Crystals that contain zirconium: computed formation energy, density and volume per atom

The table lists formation energy, density and volume per atom for 11 crystals that contain zirconium, calculated at the PBEsol level with VASP 6.6.1. The mean atomic mass needs no calculation of the crystal and is derived from the formula alone.

| crystal | structure | mean atomic mass (u) | formation energy (eV/atom) | density (g/cm³) | volume per atom (Å³) |
|---|---|---|---|---|---|
| ZrHfSi2Ge4O16 | C2/m | 36.35 | -2.4039 | 6.168 | 9.8 |
| ZrTiO4 | P2_1/c | 33.85 | -3.2991 | 4.888 | 11.5 |
| ZrHf3Se8 | Pmm2 | 104.87 | -1.0509 | 7.575 | 23.0 |
| Zr3HfO8 | P4/mmm | 48.35 | -3.5462 | 7.457 | 10.8 |
| ZrGe2SnO8 | Cmmm | 40.27 | -2.1336 | 6.093 | 11.0 |
| Zr3Cu3AuPb2 | P-62m | 119.52 | -0.2045 | 10.706 | 18.5 |
| ZrPd | CsCl type | 98.82 | -0.5908 | 9.056 | 18.1 |
| Zr2TaC3 | P-3m1 | 66.57 | -0.8789 | 9.151 | 12.1 |
| ZrNbSiGe | Pmm2 | 71.21 | -0.4878 | 6.936 | 17.0 |
| Zr3N2 | R-3c | 60.34 | -1.6146 | 7.095 | 14.1 |
| ZrTaC2 | Imma | 74.05 | -0.8310 | 10.460 | 11.8 |

The density of Zr3Cu3AuPb2, 10.706 g/cm³, is the highest density listed, while that of ZrTiO4, 4.888 g/cm³, is the lowest density. In general, the density is higher where the mean atomic mass is higher.

Compare ZrHf3Se8 with Zr2TaC3: the mean atomic mass is 104.87 u against 66.57 u, while the density is 7.575 g/cm³ against 9.151 g/cm³, so the density of ZrHf3Se8 is lower despite its higher mean atomic mass. ZrHf3Se8 is less dense than Zr2TaC3 although its atoms are heavier. They take up more room, with a volume per atom of 23.0 Å³ against 12.1 Å³, and since density is mean atomic mass divided by volume per atom, this accounts for the difference.